The table below lists the ionisation energy, band gap and electron affinity of 19 single layers that contain sulfur. All values were calculated with LDA in VASP. The crystal structures used here had been relaxed beforehand with a different method, PBEsol.

```
crystal      ionisation energy (eV)  band gap (eV)  electron affinity (eV)
Zr3HfSe6S2                     5.82          0.319                    5.50
WSeS                           5.61          1.703                    3.91
NbRhS4                         5.97          0.191                    5.78
ZrHf2SnS8                      6.63          0.810                    5.82
TaRhS4                         5.98          0.316                    5.67
NbReS4                         6.02          1.423                    4.60
Sn3Se4S2                       6.23          0.769                    5.47
Ge3Sn3Se8S4                    6.00          0.255                    5.75
GeSn2Se4S2                     6.12          0.426                    5.69
SnPHS3                         5.93          2.017                    3.92
ZrPtS4                         6.10          0.679                    5.42
TaNbSe2S2I4                    5.27          1.319                    3.95
ZrSnS4                         6.67          0.146                    6.52
NbReMo2S8                      6.12          1.623                    4.49
RhSbS4                         5.91          0.199                    5.71
HfSn3Se6S2                     6.25          0.194                    6.05
HfSnS4                         6.67          0.174                    6.50
Hf2TiSnS8                      6.44          0.430                    6.01
Sn2SeS3                        6.34          0.832                    5.51
```

As a rule, crystals with a larger electron affinity are seen to have a higher ionisation energy as well, although there are exceptions. The trend does not hold everywhere. Compared with NbReMo2S8, RhSbS4 has a larger electron affinity (5.71 eV against 4.49 eV), but its ionisation energy is lower (5.91 eV against 6.12 eV). The table can be split into the 10 crystals that contain tin and the rest. The mean ionisation energy is 6.33 eV for the first group and 5.87 eV for the second.